Here are 6 crystals of space group P3m1 together with their band gaps. These values are calculated, not measured: the method is HSE06@PBE, and the program is GPAW. A relaxation with r2SCAN provided the crystal structures for these calculations. One column is different: the mean atomic mass is simply taken from the formula of each crystal.

```
crystal        band gap (eV)  mean atomic mass (u)
Sr4Al3GaSi4H4          0.945                    39
Al3In5N8               1.527                    48
Ga3AsP2                2.036                    58
SiGeSn4O8              2.119                    50
MgCdSeS                2.611                    62
NaAgBr2                3.018                    73
```

In most rows, the mean atomic mass is higher when the band gap is larger. This is a tendency rather than a strict rule. Compare SiGeSn4O8 and Ga3AsP2. SiGeSn4O8 has the larger band gap, 2.119 eV against 2.036 eV. But its mean atomic mass, 50 u, is lower than the 58 u of Ga3AsP2. Reading down the band gap column, NaAgBr2 has the largest value at 3.018 eV, and Sr4Al3GaSi4H4 has the smallest at 0.945 eV.